### Calculated longitudinal speed of sound and elastic constant C13 of crystals of four elements

Below are 8 crystals of four elements. For each one, UPET 0.3.1 calculations at the PET-MAD-S 1.6 level give the longitudinal speed of sound and elastic constant C13 shown.

```
crystal	longitudinal speed of sound (km/s)	C13 (GPa)
NaBiTeSe (R3m)	3.067	20
GeSn2Te2Se (P-3m1)	3.543	32
LiAl2AgSe4 (I-4)	4.131	39
Ga3SbAsP (P3m1)	4.726	30
Li2AlInS4 (I-4)	5.100	38
AlGa4As2P3 (R3m)	5.558	33
TiNbGeC (R3m)	6.057	100
ZrMoCN (R3m)	7.373	182
```

Of all entries, ZrMoCN shows the highest elastic constant C13 (182 GPa) and NaBiTeSe the lowest (20 GPa). In general, a higher longitudinal speed of sound goes with a higher elastic constant C13 in this table. AlGa4As2P3 and LiAl2AgSe4 go against the tendency. The longitudinal speed of sound of AlGa4As2P3 is higher (5.558 km/s, compared with 4.131 km/s), and still its elastic constant C13 is lower: 33 GPa compared with 39 GPa.